## Change in volume per atom and distance to the site's neighbours for a set of point defects in crystals that contain niobium

The change in volume per atom and distance to the site's neighbours in this table were calculated for 19 point defects in crystals that contain niobium with PET-OMat-S. The calculations were run in UPET.

```
crystal     crystal structure                      defect  change in volume (%)  mean distance to neighbours (Å)
TaNbCN                   Pmm2                       25% P                  6.41                           2.4916
TaNb3As2P2                 Cm   W-doped, cell of 24 atoms                 -0.88                           2.5549
HfNbAl6                  C2/m  Ge-doped, cell of 24 atoms                 -0.13                           2.8967
ZrTa2Nb3N6               Amm2                     8.33% O                  0.41                           2.2868
TiTa2NbC4                 R3m  Mg-doped, cell of 32 atoms                  0.67                           2.2582
Hf2NbVC4                 Pmmm                     6.25% N                 -0.15                           2.2789
BaSrNb2O6               Fm-3m   K-doped, cell of 40 atoms                 -0.30                           2.9668
NbNiSi           half-Heusler                    12.5% Co                 -0.22                           2.4451
YNbO4                    P2/c  Ca-doped, cell of 24 atoms                  1.45                           2.4604
NbVO5                      Cc                     3.33% N                  0.18                           1.8430
Hf2NbCN2                 Pmm2                       25% O                  0.94                           2.3712
NbCrO4                  I-4m2                       25% N                 -0.98                           1.9702
NbAu2                  P6/mmm                    3.12% Pt                 -0.22                           2.8609
TaNb2N3                 P-6m2  Mo-doped, cell of 24 atoms                 -0.62                           2.2118
Ta3NbC2                  P2/m                     12.5% B                  0.56                           2.2303
TaNbC2                  P-6m2                       25% P                 10.83                           2.6139
Rb3NbO8                 I-42m   N-doped, cell of 24 atoms                  0.79                           1.3617
TiNbN2                   Pmm2                     12.5% C                  0.88                           2.2136
Ti2NbAl9                 C2/m  Sn-doped, cell of 24 atoms                  1.98                           2.8973
```

The distance to the site's neighbours is largest for K-doped BaSrNb2O6 and smallest for N-doped Rb3NbO8, with values of 2.9668 Å and 1.3617 Å. The distance to the site's neighbours does not follow the change in volume per atom in any clear way here. For the 5 crystals in the table that contain oxygen, the mean distance to the site's neighbours comes to 2.1204 Å. The remaining crystals have a mean of 2.4722 Å.